### Calculated values of electron affinity, ionisation energy and minimum direct gap for films with (11-20) faces

For 15 films with (11-20) faces, the electron affinity, ionisation energy and minimum direct gap were calculated with PBEsol, using GPAW. The results are collected in the following table.

```
crystal            crystal structure                    film  electron affinity (eV)  ionisation energy (eV)  minimum direct gap (eV)
AgSbTe2(11-20)                  R-3m                   4.3 Å                   3.640                   4.278                      0.7
LaLuCO(11-20)                    R3m                   7.1 Å                   2.006                   2.704                      0.7
Cs2O(11-20)                     R-3m                  10.3 Å                   1.436                   2.270                      0.9
Sn2PbS3(11-20)                 P-3m1                   8.2 Å                   3.607                   4.453                      1.0
AlIn2Sb3(11-20)                 P3m1                   9.1 Å                   3.969                   4.721                      1.0
CsKZn2P2(11-20)                    –  8 Å, Cs at the surface                   1.789                   3.039                      1.2
CdPbTeSe(11-20)                 P3m1                   9.2 Å                   3.522                   4.823                      1.6
CdSe(11-20)                 wurtzite                   8.6 Å                   4.270                   5.828                      1.6
Cd2HgTe2Se(11-20)               P3m1                   4.5 Å                   3.646                   5.344                      1.7
ScCuS2(11-20)                   P3m1                   3.7 Å                   3.773                   5.351                      1.7
CdPbSeS(11-20)                   R3m                  10.4 Å                   3.698                   5.208                      1.7
Si(11-20)                   P6_3/mmc         7.6 Å, H-capped                   3.300                   4.893                      1.9
MgZnTe2(11-20)                   R3m                  11.0 Å                   3.555                   5.478                      1.9
ZnHgSe2(11-20)                  P3m1                   4.1 Å                   3.806                   5.816                      2.0
Li2S(11-20)                 P6_3/mmc                   3.9 Å                   1.677                   4.603                      2.9
```

Where the ionisation energy was higher, the minimum direct gap was mostly larger too. This did not hold for CdSe(11-20) and Li2S(11-20). The ionisation energy of CdSe(11-20) was higher (5.828 eV against 4.603 eV), while its minimum direct gap was smaller (1.6 eV against 2.9 eV).